The table below lists the density, mean nearest-neighbour distance and formation energy of 7 crystals that contain strontium, all of which I calculated with MACE-MPA-0 in MACE 0.3.16.

| crystal | density (g/cm³) | mean nearest-neighbour distance (Å) | formation energy (eV/atom) |
|---|---|---|---|
| SrSnO3 (P4/mbm) | 6.16 | 2.19 | -2.3679 |
| SrMg3 (Fm-3m) | 2.37 | 3.32 | -0.0093 |
| SrSc2ZrO6 (R32) | 4.67 | 2.07 | -3.3447 |
| BaSrZrPbO6 (Pmmm) | 6.60 | 2.29 | -2.5843 |
| Sr2ZrSnO6 (P4/mbm) | 5.69 | 2.19 | -2.8872 |
| Sr2CaS3 (P-3m1) | 3.28 | 2.96 | -2.1454 |
| Sr2TaInO6 (C2/m) | 6.77 | 2.13 | -2.8449 |

When I compared the mean nearest-neighbour distance with the formation energy, a larger mean nearest-neighbour distance was most of the time linked to a higher formation energy. For BaSrZrPbO6 and SrSnO3, the relation is reversed. The mean nearest-neighbour distance of BaSrZrPbO6 is larger (2.29 Å against 2.19 Å), but its formation energy is lower (-2.5843 eV/atom against -2.3679 eV/atom). Of all the crystals in the table, SrMg3 has the largest mean nearest-neighbour distance (3.32 Å) and SrSc2ZrO6 the smallest (2.07 Å).